### Computed elastic constant C11 and Poisson's ratio for a set of crystals of space group Fm-3m

Calculated values of elastic constant C11 and Poisson's ratio are given for 7 crystals of space group Fm-3m. All calculations were carried out in MACE 0.3.16 at the MACE-MPA-0 level.

```
crystal	C11 (GPa)	Poisson's ratio
Cs2TiCl6	11.84	0.25
TaAlPb2O6	243.45	0.29
BaSrZr2O6	299.79	0.26
Ba2LuNbO6	270.18	0.26
Li6NiCl8	51.96	0.27
CsLaTa2O6	330.19	0.34
CaLaTa2O6	372.14	0.40
```

The elastic constants C11 roughly follow the Poisson's ratios, with the higher elastic constants C11 found mostly among the crystals of higher Poisson's ratio. This does not hold for TaAlPb2O6 compared with BaSrZr2O6. With a higher Poisson's ratio, 0.29 versus 0.26, TaAlPb2O6 nonetheless has a lower elastic constant C11, 243.45 GPa versus 299.79 GPa. Of the crystals listed, CaLaTa2O6 has the highest Poisson's ratio, 0.40, and Cs2TiCl6 has the lowest Poisson's ratio, 0.25.